The table below lists the calculated surface energy and ionisation energy of 11 films with (11-20) faces. All values were obtained with PBE in GPAW 26.7.0.

```
crystal            crystal structure    film  surface energy (J/m²)  ionisation energy (eV)
YCuTeO(11-20)                   P3m1   8.0 Å                  -0.16                   4.221
RbClO3(11-20)                    R3m   9.1 Å                   0.11                   6.272
GeSn2Te2Se(11-20)               P3m1   8.7 Å                   0.19                   4.712
BaGeF6(11-20)                   R-3m  11.2 Å                   0.21                   8.977
MgCd2Te2Se(11-20)               P3m1   6.8 Å                   0.27                   5.545
MgCdSeS(11-20)                  P3m1   6.3 Å                   0.37                   5.986
AlInS3(11-20)                    R3c  12.7 Å                   0.41                   6.380
Y2Se2S(11-20)                  P-6m2   4.4 Å                   0.54                   4.917
BaCd2P2(11-20)                 P-3m1   6.7 Å                   0.58                   3.838
InCuO2(11-20)                   R-3m  10.1 Å                   0.82                   4.608
AlB2AsP2(11-20)                 P3m1   8.7 Å                   0.83                   5.126
```

Comparing the ionisation energy with the surface energy across the table reveals no consistent pattern. The highest ionisation energy in the table belongs to BaGeF6(11-20), at 8.977 eV, and the lowest to BaCd2P2(11-20), at 3.838 eV.